This brief covers 9 aluminium-doped crystals that contain germanium. Their distance to the site's neighbours, change in volume per atom and substitution energy were calculated with PBE, run in GPAW.

| crystal | crystal structure | defect | mean distance to neighbours (Å) | change in volume (%) | substitution energy (eV) |
|---|---|---|---|---|---|
| MgGeN2 | P3m1 | Al-doped, cell of 36 atoms | 1.8178 | -0.60 | -1.5 |
| Si3Ge9N16 | P1 | Al-doped, cell of 28 atoms | 1.8648 | 0.22 | -0.9 |
| Si3Ge5 | P3m1 | Al-doped, cell of 32 atoms | 2.4568 | 0.25 | 0.4 |
| Si5Ge3 | P3m1 | Al-doped, cell of 32 atoms | 2.4361 | 0.31 | 0.5 |
| Si3Ge4Sn | R3m | Al-doped, cell of 32 atoms | 2.4718 | 0.34 | -0.1 |
| Si7Ge3 | Imm2 | Al-doped, cell of 30 atoms | 2.4446 | 0.41 | 0.6 |
| SiGe | Cm | Al-doped, cell of 32 atoms | 2.4682 | 0.61 | 0.6 |
| SiGe3 | R-3m | Al-doped, cell of 32 atoms | 2.4652 | 0.77 | 0.4 |
| CaBe2Ge2 | P4/nmm | Al-doped, cell of 30 atoms | 2.5251 | 2.25 | 0.0 |

The change in volume per atom of Al-doped CaBe2Ge2 is the largest in the table, at 2.25 %, and that of Al-doped MgGeN2 the smallest, at -0.60 %. The distance to the site's neighbours and the change in volume per atom broadly move together: crystals with a larger distance to the site's neighbours generally have a larger change in volume per atom. Compare Al-doped Si3Ge4Sn with Al-doped SiGe3: the distance to the site's neighbours is 2.4718 Å against 2.4652 Å, so larger for Al-doped Si3Ge4Sn, while the change in volume per atom of Al-doped Si3Ge4Sn is smaller, 0.34 % against 0.77 %. The defects are neutral, and their energies are for atoms exchanged with the pure elements.